Here we look at 6 magnesium-doped crystals that contain tin. For each one, the table gives the distance to the site's neighbours and change in volume per atom, calculated with PBE using VASP.

```
crystal     crystal structure                      defect  mean distance to neighbours (Å)  change in volume (%)
Cu2ZnSnS4                 I-4  Mg-doped, cell of 32 atoms                            2.456                  2.50
Cu2ZnSnSe4                I-4  Mg-doped, cell of 32 atoms                            2.591                  2.23
Si4Sn                    R-3m  Mg-doped, cell of 30 atoms                            2.632                  1.48
LiSnCl3                   R3c  Mg-doped, cell of 30 atoms                            2.544                  0.87
Si6GeSn5                 P3m1  Mg-doped, cell of 36 atoms                            2.640                 -0.08
Nb6SnPb                  Pm-3  Mg-doped, cell of 32 atoms                            2.975                 -0.23
```

The change in volume per atom and the distance to the site's neighbours tend to move in opposite directions: where the change in volume per atom is larger, the distance to the site's neighbours is mostly smaller. The trend is not followed by Mg-doped Cu2ZnSnSe4 and Mg-doped LiSnCl3. The change in volume per atom of Mg-doped Cu2ZnSnSe4 is larger (2.23 %, against 0.87 % for Mg-doped LiSnCl3), while the distance to the site's neighbours of Mg-doped Cu2ZnSnSe4, at 2.591 Å, is larger than the 2.544 Å of Mg-doped LiSnCl3. Of all the crystals in the table, Mg-doped Cu2ZnSnS4 has the largest change in volume per atom, 2.50 %, and Mg-doped Nb6SnPb has the smallest, -0.23 %.